### Summary of band gaps for crystals that contain antimony

Below are 12 crystals that contain antimony. Their band gaps were calculated using HSEsol as implemented in VASP 6.6.1. All structures were relaxed with rev-vdW-DF2 before these calculations. Unlike the other columns, the mean atomic mass comes straight from the formula rather than from the calculations.

```
crystal	structure	band gap (eV)	mean atomic mass (u)
GeSb2Te4	R3m	0.39	118.08
NbGe2SbTe5	P3m1	0.00	110.88
YGe2SbTe5	P3m1	0.76	110.44
Sc2GeSb2Te7	P-3m1	0.54	108.27
SiSbTe2S	P1	0.95	87.42
Sc2GeSb2Se7	P-3m1	0.67	79.90
Si2Sb2Te3S3	P1	1.06	77.87
AlGe2SbSe5	P3m1	0.62	76.54
Ge2Sb2S5	P-3m1	0.65	61.01
Sc2GeSb2S7	P-3m1	1.02	52.54
ScGe2SbS5	P3m1	1.06	52.48
SiSbS3	R-3	1.28	49.20
```

The band gap ranges from 0.00 eV for NbGe2SbTe5 to 1.28 eV for SiSbS3. Crystals with a larger band gap tend to have a lower mean atomic mass. Not every pair fits. YGe2SbTe5 has a band gap of 0.76 eV and AlGe2SbSe5 one of 0.62 eV, yet the mean atomic mass of YGe2SbTe5 (110.44 u) is higher than that of AlGe2SbSe5 (76.54 u). Likewise, SiSbTe2S has a larger band gap than Ge2Sb2S5 (0.95 eV and 0.65 eV respectively), although the mean atomic mass of SiSbTe2S, 87.42 u, is higher than that of Ge2Sb2S5, 61.01 u. The 6 crystals that contain sulfur have a mean band gap of 1.00 eV, against 0.50 eV for the rest.

Bear in mind that some of these crystals exist only on paper, and calculations of this kind do not tell us which can be made.